For 15 crystals of space group C2, we calculated density, band gap and formation energy with PBE+D3 as implemented in SIESTA, and the results are collected below. The mean atomic mass column is not a result of the calculations but follows from the formula.

```json
[
  {"crystal": "Ga3In2Sb5", "density (g/cm³)": 5.40, "band gap (eV)": 0.00, "mean atomic mass (u)": 104.76, "formation energy (eV/atom)": -0.1516},
  {"crystal": "ZnBeGe2As2P2", "density (g/cm³)": 4.43, "band gap (eV)": 0.66, "mean atomic mass (u)": 53.93, "formation energy (eV/atom)": -0.1722},
  {"crystal": "Ga3In2As5", "density (g/cm³)": 5.22, "band gap (eV)": 0.00, "mean atomic mass (u)": 81.34, "formation energy (eV/atom)": -0.3240},
  {"crystal": "Ga3In2P5", "density (g/cm³)": 4.30, "band gap (eV)": 1.19, "mean atomic mass (u)": 59.37, "formation energy (eV/atom)": -0.3537},
  {"crystal": "Ga3In2N5", "density (g/cm³)": 6.34, "band gap (eV)": 0.62, "mean atomic mass (u)": 50.88, "formation energy (eV/atom)": -0.4048},
  {"crystal": "Mg2CdHg3Te6", "density (g/cm³)": 6.23, "band gap (eV)": 0.71, "mean atomic mass (u)": 127.37, "formation energy (eV/atom)": -0.4111},
  {"crystal": "Mg2Cd3HgTe6", "density (g/cm³)": 5.50, "band gap (eV)": 1.11, "mean atomic mass (u)": 112.67, "formation energy (eV/atom)": -0.4593},
  {"crystal": "Cd2TeSe", "density (g/cm³)": 5.64, "band gap (eV)": 0.62, "mean atomic mass (u)": 107.85, "formation energy (eV/atom)": -0.4629},
  {"crystal": "Si2SnS6", "density (g/cm³)": 2.87, "band gap (eV)": 1.23, "mean atomic mass (u)": 40.80, "formation energy (eV/atom)": -0.6535},
  {"crystal": "CsRb3Ga4S8", "density (g/cm³)": 3.18, "band gap (eV)": 3.01, "mean atomic mass (u)": 57.79, "formation energy (eV/atom)": -1.2522},
  {"crystal": "Cs3RbGa4S8", "density (g/cm³)": 3.37, "band gap (eV)": 3.09, "mean atomic mass (u)": 63.72, "formation energy (eV/atom)": -1.2684},
  {"crystal": "InCuP2O6", "density (g/cm³)": 4.64, "band gap (eV)": 0.23, "mean atomic mass (u)": 33.63, "formation energy (eV/atom)": -1.4964},
  {"crystal": "InAgP2O6", "density (g/cm³)": 4.93, "band gap (eV)": 1.02, "mean atomic mass (u)": 38.06, "formation energy (eV/atom)": -1.5344},
  {"crystal": "Li4Cd2SiGeO8", "density (g/cm³)": 4.06, "band gap (eV)": 2.60, "mean atomic mass (u)": 30.08, "formation energy (eV/atom)": -1.9998},
  {"crystal": "Si2SnO6", "density (g/cm³)": 3.65, "band gap (eV)": 3.07, "mean atomic mass (u)": 30.10, "formation energy (eV/atom)": -2.3423}
]
```

On the whole, a crystal with a higher density usually has a smaller band gap. The tendency does not hold for Mg2CdHg3Te6 and Ga3In2As5. The density is 6.23 g/cm³ for Mg2CdHg3Te6 and 5.22 g/cm³ for Ga3In2As5, while the band gap is 0.71 eV and 0.00 eV respectively, so the band gap of Mg2CdHg3Te6 is larger. Whether all of these crystals can be made is not something these calculations show. A few of them exist only on paper.